Change in volume per atom and density of states near the Fermi level of hafnium-doped crystals

We calculated the change in volume per atom and density of states near the Fermi level of 12 hafnium-doped crystals. The method was PBEsol. The program was GPAW. The results are collected in the table below.

```
crystal     crystal structure                      defect  change in volume (%)  DOS within 0.4 eV of the Fermi level (states/eV per atom)
Au                        bcc  Hf-doped, cell of 32 atoms                   0.4                                                        0.3
Ta                        bcc  Hf-doped, cell of 32 atoms                   0.5                                                        1.3
LaB6                    Pm-3m  Hf-doped, cell of 28 atoms                  -1.1                                                        0.1
NbCo2             cubic Laves  Hf-doped, cell of 24 atoms                   0.8                                                        1.5
Ti3VSi8                  C222  Hf-doped, cell of 24 atoms                   1.9                                                        0.3
LiGa3              Cu3Au type  Hf-doped, cell of 32 atoms                  -0.1                                                        0.3
Al5CuWMo               P4/mmm  Hf-doped, cell of 32 atoms                   1.7                                                        0.3
TiSi                     Cmmm  Hf-doped, cell of 32 atoms                   1.4                                                        0.6
ZrCo2Si2               I4/mmm  Hf-doped, cell of 25 atoms                  -0.2                                                        0.6
WC                    WC type  Hf-doped, cell of 36 atoms                   1.1                                                        0.2
TiNbCo4                 F-43m  Hf-doped, cell of 24 atoms                   0.8                                                        1.4
ScZrGa2Ge2               Amm2  Hf-doped, cell of 36 atoms                   0.0                                                        0.4
```

The density of states near the Fermi level is highest for Hf-doped NbCo2. Its value is 1.5 states/eV per atom. The density of states near the Fermi level is lowest for Hf-doped LaB6. Its value is 0.1 states/eV per atom. Sorting the crystals by density of states near the Fermi level does not sort them by change in volume per atom. No clear link between the two appears here. The table contains 3 crystals that contain cobalt. For these, the mean density of states near the Fermi level comes to 1.2 states/eV per atom. For all others it comes to 0.4 states/eV per atom.